## Table of maximum atomic spin moment and maximum gap near the Fermi level for point defects in crystals that contain silicon

The table below lists 7 point defects in crystals that contain silicon with their maximum atomic spin moment and maximum gap near the Fermi level, all calculated with LDA in Quantum ESPRESSO. We take the crystal structures as relaxed earlier with r2SCAN.

```
crystal   crystal structure                                      defect  max. spin moment of an atom (μB)  max. gap near the Fermi level (eV)
Cs2SiF6               Fm-3m                  Ga-doped, cell of 36 atoms                             0.122                               6.799
Y2Si2O7                C2/m                  Sr-doped, cell of 33 atoms                             0.165                               4.624
SiO2                 P3_221                                    16.7% Sb                             0.189                               2.889
SrSiO3                 C2/c                  Sb-doped, cell of 30 atoms                             0.240                               2.114
SiGe5N8                 I-4  Ge vacancy (site 1 of 2), cell of 27 atoms                             0.501                               1.593
Sr2SiCN4               C2/m                  Sb-doped, cell of 32 atoms                             0.207                               1.054
SiC                  P6_3mc                  Mn-doped, cell of 32 atoms                             2.352                               0.549
```

There is a general tendency for the maximum atomic spin moment to be smaller in crystals whose maximum gap near the Fermi level is larger. An exception appears with Sb-doped SrSiO3 and Sb-doped Sr2SiCN4. The maximum atomic spin moment of Sb-doped SrSiO3 is larger (0.240 μB, against 0.207 μB for Sb-doped Sr2SiCN4), even though Sb-doped SrSiO3 has the larger maximum gap near the Fermi level (2.114 eV, against 1.054 eV). For the maximum atomic spin moment, the two extremes are Mn-doped SiC, at 2.352 μB, and Ga-doped Cs2SiF6, at 0.122 μB.